The maximum shift of a host atom and maximum atomic spin moment shown for the following 11 chlorine vacancies were obtained by calculation, with r2SCAN as the method and the unnamed code as the code.

```
crystal     crystal structure                                                               defect  max. shift of a host atom (Å)  max. spin moment of an atom (μB)
KCl                      Immm  Cl vacancy, −1% biaxial strain in the (110) plane, cell of 31 atoms                          0.018                             0.017
SrCl2                fluorite                                         Cl vacancy, cell of 23 atoms                          0.039                             0.026
Zr4BrN4Cl3                  –                    Cl vacancy (site 1 of 2), sheet, cell of 35 atoms                          0.067                             0.075
K2BrCl                 P4/mmm                                         Cl vacancy, cell of 31 atoms                          0.070                             0.014
LaCl3                  P6_3/m                                         Cl vacancy, cell of 23 atoms                          0.141                             0.132
CsRbNi2Cl6              P-6m2                           Cl vacancy (site 1 of 2), cell of 29 atoms                          0.155                             1.602
K2PtCl4                P4/mmm                                         Cl vacancy, cell of 27 atoms                          0.157                             0.475
ThCs2Cl6                P-3m1                                         Cl vacancy, cell of 26 atoms                          0.236                             0.290
Cu2WP2Cl2                   –                                  Cl vacancy, sheet, cell of 27 atoms                          0.734                             0.336
K2BrClO6                  R3m                                         Cl vacancy, cell of 69 atoms                          1.236                             0.298
ThCl4                I4_1/amd                                         Cl vacancy, cell of 29 atoms                          1.554                             0.249
```

Crystals with a larger maximum shift of a host atom tend to have a larger maximum atomic spin moment as well. The trend does not hold for the Cl vacancy in ThCl4 and the Cl vacancy in CsRbNi2Cl6. Although the Cl vacancy in ThCl4 has a larger maximum shift of a host atom (1.554 Å versus 0.155 Å), its maximum atomic spin moment is smaller, at 0.249 μB compared with 1.602 μB. Among these crystals, the Cl vacancy in ThCl4 has the largest maximum shift of a host atom (1.554 Å) and the Cl vacancy in KCl the smallest (0.018 Å).